Table of ionisation energy, band gap and electron affinity for films that contain oxygen

The table below lists the ionisation energy, band gap and electron affinity of 10 films that contain oxygen, as calculated with PBE in GPAW. All structures were relaxed beforehand with LDA, and these geometries were kept for the present calculations.

| crystal | crystal structure | film | ionisation energy (eV) | band gap (eV) | electron affinity (eV) |
|---|---|---|---|---|---|
| CO2(100) | P4_12_12 | 8.0 Å | 7.69 | 4.32 | 3.37 |
| ZrTiO4(100) | I-4m2 | 3.9 Å | 7.11 | 3.72 | 3.39 |
| SiO2(001) | P4_12_12 | 5.1 Å | 7.63 | 3.49 | 4.14 |
| GeO2(0001) | P3_121 | 7.5 Å | 8.15 | 3.04 | 5.10 |
| MgO(110) | zinc blende | 8.0 Å | 5.42 | 2.92 | 2.50 |
| TiSnO4(100) | I-4m2 | 7.6 Å | 7.06 | 2.81 | 4.25 |
| Ga2O3(100) | C2/m | 11.8 Å | 6.94 | 2.47 | 4.47 |
| AlGaO3(11-20) | R3c | 9.7 Å | 7.06 | 2.37 | 4.69 |
| TiO2(001) | P4_2/mnm | 7.3 Å | 5.60 | 1.55 | 4.05 |
| CdO(110) | zinc blende | 10.6 Å | 5.66 | 0.41 | 5.24 |

The ionisation energies roughly follow the band gaps, with the higher ionisation energies found mostly among the crystals of larger band gap. This does not hold for MgO(110) compared with AlGaO3(11-20). With a larger band gap, 2.92 eV versus 2.37 eV, MgO(110) nonetheless has a lower ionisation energy, 5.42 eV versus 7.06 eV. A further exception is found for ZrTiO4(100) and GeO2(0001): ZrTiO4(100) has the larger band gap (3.72 eV against 3.04 eV), yet its ionisation energy is lower than that of GeO2(0001) (7.11 eV against 8.15 eV). Of the crystals listed, GeO2(0001) has the highest ionisation energy, 8.15 eV, and MgO(110) has the lowest ionisation energy, 5.42 eV.